Crystals that contain iron: formation energy, band gap on the k-point mesh and net spin moment per atom

Calculations with PBE+U, performed in VASP 6.6.1, provide the formation energy, band gap on the k-point mesh and net spin moment per atom of the 10 crystals that contain iron gathered in the following table. Zero stands for any gap under 0.1 eV.

\begin{tabular}{lrrrr}
\hline
crystal & structure & formation energy (eV/atom) & gap on the k-point mesh (eV) & net moment per atom (μB) \\
\hline
LiYFeF6 & Cc & -3.55 & 4.2 & 0.444 \\
Cs2MnFeF8 & P2\_1/c & -2.90 & 2.0 & 0.083 \\
Rb2LiFe3F12 & C2/m & -2.85 & 3.2 & 0.278 \\
RbFeB3O6 & P-1 & -2.58 & 3.6 & 0.364 \\
Fe3OF5 & C2/m & -2.43 & 2.0 & 0.111 \\
FeAgHgF6 & P-31c & -2.00 & 1.0 & 0.000 \\
RbFeAs3O9 & P-6c2 & -1.75 & 1.3 & 0.000 \\
SrFeCo4O7 & Cmc2\_1 & -1.64 & 0.5 & 0.308 \\
Rb2Fe6O7 & Pnnm & -1.46 & 1.5 & 0.000 \\
GdFeB4 & Pbam & -0.55 & 0.0 & 1.154 \\
\hline
\end{tabular}

For these crystals, the net spin moment per atom and the band gap on the k-point mesh appear to vary independently of one another.